**Calculated transverse speed of sound, maximum zone-centre phonon frequency without LO shift and estimated Vickers hardness of crystals that contain gallium**

Calculations with PBEsol in VASP give the transverse speed of sound, maximum zone-centre phonon frequency without LO shift and estimated Vickers hardness listed below for 7 crystals that contain gallium.

```
crystal            transverse speed of sound (km/s)  max. phonon at Γ, no LO shift (cm⁻¹)  estimated Vickers hardness (GPa)
AlGaInP3 (Cm)                                  3.32                                424.31                              6.42
Ga3InP4 (P-4m2)                                3.26                                367.70                              6.98
Ga3InN4 (P-4m2)                                3.70                                664.24                             13.22
GaIn2SbAs2 (Cm)                                2.22                                243.51                              4.15
AlGa2InSb4 (P3m1)                              2.17                                310.74                              3.76
Ga2AsP (Pmn2_1)                                3.17                                364.14                              7.26
AlGaInN3 (Imm2)                                3.86                                685.37                             12.86
```

- Of all crystals listed, AlGaInN3 has the highest maximum zone-centre phonon frequency without LO shift (685.37 cm⁻¹), while GaIn2SbAs2 has the lowest (243.51 cm⁻¹).
- The maximum zone-centre phonon frequency without LO shift broadly follows the transverse speed of sound: where the transverse speed of sound is higher, the maximum zone-centre phonon frequency without LO shift is mostly higher too.
- The tendency does not hold for every pair. For GaIn2SbAs2, the transverse speed of sound is higher than for AlGa2InSb4 (2.22 km/s and 2.17 km/s), but the maximum zone-centre phonon frequency without LO shift is lower (243.51 cm⁻¹ and 310.74 cm⁻¹).

Calculations of this sort leave open whether all these crystals can be made. Some of them have so far existed only on paper.